A table of lattice parameter b, volume per atom and formation energy for crystals of space group Pc that contain oxygen

The table lists the lattice parameter b, volume per atom and formation energy of 9 crystals of space group Pc that contain oxygen, which I calculated with PBE in Quantum ESPRESSO 7.5. The mean atomic mass requires no calculation beyond the formula itself.

| crystal | mean atomic mass (u) | b (Å) | volume per atom (Å³) | formation energy (eV/atom) |
|---|---|---|---|---|
| ZrHfO4 | 56 | 5.2160 | 11.85 | −3.4489 |
| HfTiO4 | 48 | 4.9948 | 11.09 | −3.2660 |
| LuTaO4 | 70 | 5.0785 | 12.16 | −3.2628 |
| ZrTiO4 | 34 | 4.9984 | 11.20 | −3.2241 |
| TaAlO4 | 45 | 4.7969 | 10.02 | −2.8629 |
| TiVO4 | 27 | 4.6095 | 10.43 | −2.6714 |
| NaLiAl2O4 | 18 | 6.8083 | 11.69 | −2.6176 |
| Na2MgSiO4 | 20 | 5.5736 | 13.11 | −2.4532 |
| Na2ZnSiO4 | 25 | 5.5451 | 13.04 | −2.1335 |

In general, where the volume per atom is larger, the lattice parameter b tends to be larger too. Compared with NaLiAl2O4, LuTaO4 has a larger volume per atom (12.16 Å³ against 11.69 Å³) and still a lattice parameter b that is smaller (5.0785 Å against 6.8083 Å).